### Crystals of space group I4_1/amd: density and volume per atom

This brief covers 12 crystals of space group I4_1/amd. The density and volume per atom in the table come from my PBEsol calculations in the unnamed plane-wave code. Mean atomic masses come from the chemical formulas and are not part of the computed results.

| crystal | density (g/cm³) | volume per atom (Å³) | mean atomic mass (u) |
|---|---|---|---|
| Au | 17.57 | 18.62 | 197.0 |
| Pt | 19.68 | 16.46 | 195.1 |
| Te | 6.91 | 30.67 | 127.6 |
| Rh | 11.41 | 14.97 | 102.9 |
| Ru | 11.23 | 14.95 | 101.1 |
| Se | 6.09 | 21.54 | 79.0 |
| Cu | 8.48 | 12.44 | 63.5 |
| Co | 8.49 | 11.53 | 58.9 |
| Cr | 7.29 | 11.85 | 52.0 |
| ZrO2 | 4.81 | 14.19 | 41.1 |
| TiO2 | 3.87 | 11.41 | 26.6 |
| Mg | 1.61 | 25.14 | 24.3 |

The mean atomic mass and the density tend to rise together in this table. Compare Te with Co: Te has the higher mean atomic mass (127.6 u versus 58.9 u), but a density (6.91 g/cm³) that is lower than that of Co (8.49 g/cm³). I find Te less dense than Co even though its atoms are heavier. They occupy more room (30.67 Å³ versus 11.53 Å³ per atom), and since density is mass per volume, that is what makes the difference. A second exception: Se has the higher mean atomic mass (79.0 u against 52.0 u for Cr), yet its density is lower (6.09 g/cm³ against 7.29 g/cm³). Density follows from mean atomic mass divided by volume per atom. For Se the volume per atom, 21.54 Å³, exceeds that of Cr, 11.85 Å³, by more than its mass exceeds that of Cr, so Se ends up the less dense crystal. Of all entries, Pt shows the highest density, 19.68 g/cm³. At the other end is Mg, with 1.61 g/cm³.